Below are 8 crystals that contain germanium with their elastic constant C12, shear modulus and elastic constant C44, all calculated with PET-MAD-S 1.6 using UPET 0.3.1.

```
crystal     structure  C12 (GPa)  shear modulus (GPa)  C44 (GPa)
Ta3SiGe4        P-43m         79                  2.0       1.86
GePb3Se4        Pm-3m         15                 25.0      14.38
GePb3           P-4m2         24                 14.4      18.30
MgAg2GeTe4        I-4         38                 13.3      18.31
Ge3C            P-3m1         54                 56.7      44.48
BaPd2GeP         P4mm         45                 39.8      49.88
Si7Ge3C4          R3m         52                 76.4      76.77
GeSn2N4         I-42d        100                 62.5     100.42
```

Crystals with a higher elastic constant C44 mostly have a higher shear modulus. Compare MgAg2GeTe4 and GePb3Se4: MgAg2GeTe4 has the higher elastic constant C44 (18.31 GPa, 14.38 GPa), but the lower shear modulus (13.3 GPa, 25.0 GPa).